## Point defects in crystals that contain scandium: distance to the site's neighbours and change in volume per atom

Using PBE as implemented in Quantum ESPRESSO, the distance to the site's neighbours and change in volume per atom of 15 point defects in crystals that contain scandium were calculated. The results are shown below.

| crystal | crystal structure | defect | mean distance to neighbours (Å) | change in volume (%) |
|---|---|---|---|---|
| ScSn2 | I4_1/amd | 25% Hf | 3.26 | -0.70 |
| Sc2Nb2BC | Cm | 25% Hf | 2.32 | -0.67 |
| ScN | R-3m | 12.5% O, +2% biaxial strain in the (111) plane | 2.31 | -0.32 |
| YSc7N8 | R-3m | 4.17% O | 2.36 | -0.24 |
| ScRh3B | Pm-3m | 12.5% C | 2.03 | -0.23 |
| ScAlO3 | R3c | 12.5% Co | 1.96 | -0.03 |
| ScRuP | P-62m | 16.7% Hf | 2.82 | 0.15 |
| Sc3InN | Pm-3m | 25% Pb | 3.18 | 0.26 |
| YSc4N5 | C2/m | C-doped, cell of 30 atoms | 2.30 | 0.73 |
| Y2ScInN4 | Pmmm | O-doped, cell of 32 atoms | 2.49 | 0.84 |
| ScGaCu2O4 | P-3m1 | Zn-doped, cell of 32 atoms | 2.15 | 0.87 |
| Sc2InN3 | C2/m | 8.33% C | 2.30 | 0.94 |
| Y2Sc2Al3N7 | R-3m | 14.3% O | 2.28 | 2.28 |
| YScAlN3 | P3m1 | 16.7% Se | 2.77 | 10.72 |
| Sc3GaN4 | P4/mmm | 12.5% Si | 2.45 | 13.95 |

No clear connection between the distance to the site's neighbours and the change in volume per atom can be seen among these crystals.